### Results for crystals that contain tellurium: band gaps

I ran r2SCAN+rVV10 calculations in the unnamed plane-wave code for 11 crystals that contain tellurium, and the table gives their band gaps. The crystal structures used here had been relaxed beforehand with PBEsol. I did not calculate the mean atomic mass. It comes directly from the chemical formula.

| crystal | mean atomic mass (u) | band gap (eV) |
|---|---|---|
| Mg4Cd4TeSe3S4 (Imm2) | 65.0 | 1.7 |
| Na2Cu2TeO6 (C2/m) | 36.1 | 1.6 |
| Pb2TeSe (R-3m) | 155.2 | 0.7 |
| Pb2TeS (R-3m) | 143.5 | 0.7 |
| Pb8Te4Se3S (R-3m) | 152.3 | 0.7 |
| Pb3Te2S (Cmcm) | 151.5 | 0.5 |
| Pb3Te2S (I4/mmm) | 151.5 | 0.4 |
| Ge2SnTe2Se (P1) | 99.7 | 0.4 |
| Zr4TeO7 (Pmm2) | 50.4 | 0.3 |
| Pb3Te2S (Cmmm) | 151.5 | 0.2 |
| Cd3Ni3Te4 (Pm) | 102.4 | 0.0 |

The band gap is largest for Mg4Cd4TeSe3S4 (1.7 eV) and smallest for Cd3Ni3Te4 (0.0 eV). Knowing the mean atomic mass of a crystal in this set says little about its band gap.